### Selenium-doped crystals: substitution energy and change in volume per atom

Listed in this table are 7 selenium-doped crystals, together with their substitution energy and change in volume per atom. All values were calculated with r2SCAN+D3(BJ)-ATM using the unnamed plane-wave code.

```
crystal    crystal structure                      defect  substitution energy (eV)  change in volume (%)
La2O3                  P-3m1  Se-doped, cell of 45 atoms                     4.929                   4.2
ZrN                rock salt  Se-doped, cell of 54 atoms                     4.380                   2.5
BaRuO3              P6_3/mmc  Se-doped, cell of 30 atoms                     4.314                   5.2
Na3InP2O8               C2/m  Se-doped, cell of 42 atoms                     4.229                   4.5
Cu2AgPS4              Pmn2_1  Se-doped, cell of 32 atoms                     0.485                   1.1
Pt3Te4                  R-3m  Se-doped, cell of 28 atoms                     0.105                  -0.8
GeBiTe3                P-31m  Se-doped, cell of 30 atoms                    -0.278                  -0.8
```

The substitution energy ranges from -0.278 eV for Se-doped GeBiTe3 to 4.929 eV for Se-doped La2O3. A tendency is apparent: the change in volume per atom is mostly larger in those crystals where the substitution energy is higher. Compare Se-doped La2O3 and Se-doped BaRuO3: the substitution energy is higher for Se-doped La2O3 (4.929 eV against 4.314 eV), whereas the change in volume per atom of Se-doped La2O3 is smaller (4.2 % against 5.2 %). This does not follow the tendency. A similar substitution energy, 4.380 eV for Se-doped ZrN and 4.314 eV for Se-doped BaRuO3, is accompanied here by a distinct difference in change in volume per atom, 2.5 % as compared with 5.2 %.